Calculations with PBEsol in VASP were carried out for 15 crystals of space group P-62m, and the resulting formation energy, density and volume per atom are collected in the table. Unlike the other columns, the mean atomic mass is taken from the formula rather than from the calculations.

| crystal | formation energy (eV/atom) | mean atomic mass (u) | density (g/cm³) | volume per atom (Å³) |
|---|---|---|---|---|
| HfCoB | -0.7264 | 82.74 | 12.0 | 11.45 |
| Zr3Ta3NiGe2 | -0.3574 | 113.39 | 10.8 | 17.51 |
| Pd6Si2Ge | -0.6778 | 85.26 | 10.0 | 14.20 |
| Zr3Fe4Sb2 | -0.3853 | 82.29 | 8.4 | 16.35 |
| Zr6NiTe2 | -0.6504 | 95.69 | 7.7 | 20.59 |
| Zr6InCoSb | -0.4553 | 93.65 | 7.5 | 20.69 |
| Mn2P | -0.5905 | 46.95 | 7.0 | 11.13 |
| ScRuB | -0.5428 | 52.28 | 6.9 | 12.55 |
| V6As5P | -0.5851 | 59.27 | 6.9 | 14.36 |
| Sb3Te3N | 0.1525 | 108.87 | 6.3 | 28.84 |
| Cr3Ag2TeS6 | -0.5097 | 57.64 | 5.8 | 16.58 |
| CaCdGe | -0.5361 | 75.04 | 5.6 | 22.37 |
| Sn3P2S3 | 0.1666 | 64.28 | 5.1 | 20.82 |
| Ti3P2S3 | -0.9950 | 37.72 | 3.9 | 16.21 |
| Mg5Zn | 0.0014 | 31.15 | 2.5 | 20.56 |

In terms of volume per atom, Sb3Te3N comes out on top with 28.84 Å³, and Mn2P at the bottom with 11.13 Å³. Where a crystal has a larger volume per atom than another, its formation energy is in most cases higher as well.

A counterexample is given by Zr6NiTe2 and Zr3Fe4Sb2. Although Zr6NiTe2 has the larger volume per atom (20.59 Å³ against 16.35 Å³), a lower formation energy is obtained for it (-0.6504 eV/atom against -0.3853 eV/atom). Zr3Fe4Sb2 and Ti3P2S3 have almost the same volume per atom (16.35 Å³ and 16.21 Å³), but clearly differ in formation energy (-0.3853 eV/atom and -0.9950 eV/atom). The 3 crystals that contain tellurium have a mean volume per atom of 22.00 Å³. For the remaining crystals it is 16.52 Å³. Whether each of these crystals can be made is not settled by calculations like these, and some exist only on paper.